**Formation energy and mean nearest-neighbour distance across crystals of space group P4_2/mnm**

Here are 10 crystals of space group P4_2/mnm. Their formation energy and mean nearest-neighbour distance were calculated with PBEsol in GPAW.

```
crystal,formation energy (eV/atom),mean nearest-neighbour distance (Å)
In3Os,0.021,2.66
Ta2CdO6,-2.498,2.01
Tl3Ru,0.160,2.71
In3Fe,0.002,2.59
CoP2O6,-1.499,1.75
Nb2CoO6,-2.271,1.98
ZnS,-0.778,2.29
SnO2,-1.765,2.06
Tl3Co,0.223,2.66
WS2,-0.490,2.36
```

Tl3Co tops the table in formation energy with 0.223 eV/atom, while Ta2CdO6 sits at the bottom with −2.498 eV/atom. A larger mean nearest-neighbour distance usually goes with a higher formation energy. One exception is Ta2CdO6. Its mean nearest-neighbour distance is larger than that of CoP2O6 (2.01 Å vs 1.75 Å), but its formation energy is lower (−2.498 eV/atom vs −1.499 eV/atom). The 4 crystals that contain oxygen have a mean formation energy of −2.008 eV/atom, the others −0.144 eV/atom.